# A table of refractive index at 589 nm and refractive index at 193 nm for crystals of space group P-3m1

I calculated the refractive index at 589 nm and refractive index at 193 nm of 9 crystals of space group P-3m1 with r2SCAN (shifted to the HSE06 gap), using VASP, and the values are collected below.

| crystal | refractive index at 589 nm | refractive index at 193 nm |
|---|---|---|
| BaHfP2O8 | 1.658 | 1.95 |
| BaHfSb2O8 | 1.787 | 2.02 |
| BaHfAs2O8 | 1.720 | 2.10 |
| BaHfN2O8 | 1.751 | 2.18 |
| LuYN2 | 2.987 | 2.46 |
| LaScAl2O6 | 1.925 | 2.50 |
| Ba3P2S8 | 2.282 | 2.79 |
| Al7InN8 | 2.237 | 2.88 |
| Ba3As2S8 | 2.356 | 2.89 |

The highest refractive index at 589 nm I found is that of LuYN2 (2.987). The lowest refractive index at 589 nm is that of BaHfP2O8 (1.658). Most crystals with a higher refractive index at 193 nm also have a higher refractive index at 589 nm. One exception is Al7InN8: its refractive index at 193 nm is higher than that of LuYN2 (2.88 against 2.46), yet its refractive index at 589 nm is lower (2.237 against 2.987). Replacing one element by the next in its group, as in BaHfN2O8 1.751, BaHfP2O8 1.658, BaHfAs2O8 1.720, BaHfSb2O8 1.787, moves the refractive index at 589 nm up and down rather than steadily. The mean refractive index at 589 nm is 1.768 for the 5 crystals that contain oxygen and 2.466 for the remaining ones.